### Computed elastic constant C12, elastic constant C44, maximum zone-centre phonon frequency without LO shift and density of states near the Fermi level for crystals that contain cadmium

We calculate elastic constant C12, elastic constant C44, maximum zone-centre phonon frequency without LO shift and density of states near the Fermi level for 8 crystals that contain cadmium with PBEsol, running Quantum ESPRESSO, and list the results below.

| crystal | C12 (GPa) | C44 (GPa) | max. phonon at Γ, no LO shift (cm⁻¹) | DOS within 0.2 eV of the Fermi level (states/eV per atom) |
|---|---|---|---|---|
| CsCdH3 (cubic perovskite) | 29 | 37.1 | 897 | 0.081 |
| SrCd2Sb2 (P-3m1) | 30 | 11.4 | 140 | 0.028 |
| Cd3SnSe4 (P4/mmm) | 60 | 24.0 | 162 | 0.164 |
| Cd3SnS4 (P4/mmm) | 65 | 28.6 | 257 | 0.119 |
| CdPtPb (half-Heusler) | 71 | 20.7 | 123 | 0.379 |
| CdAg2Pb (Heusler) | 74 | 9.0 | 98 | 0.323 |
| Hf3CdN4 (Pm-3m) | 130 | 128.2 | 552 | 0.159 |
| CdNi3C (Pm-3m) | 141 | 54.4 | 547 | 0.794 |

- For the maximum zone-centre phonon frequency without LO shift, CsCdH3 leads the table with 897 cm⁻¹, and CdAg2Pb comes last with 98 cm⁻¹.
- The elastic constant C44 and the maximum zone-centre phonon frequency without LO shift tend to rise together here: a higher elastic constant C44 usually comes with a higher maximum zone-centre phonon frequency without LO shift.
- CdPtPb and SrCd2Sb2 do not fit the tendency. With the higher elastic constant C44 (20.7 GPa against 11.4 GPa), CdPtPb still has the lower maximum zone-centre phonon frequency without LO shift (123 cm⁻¹ against 140 cm⁻¹).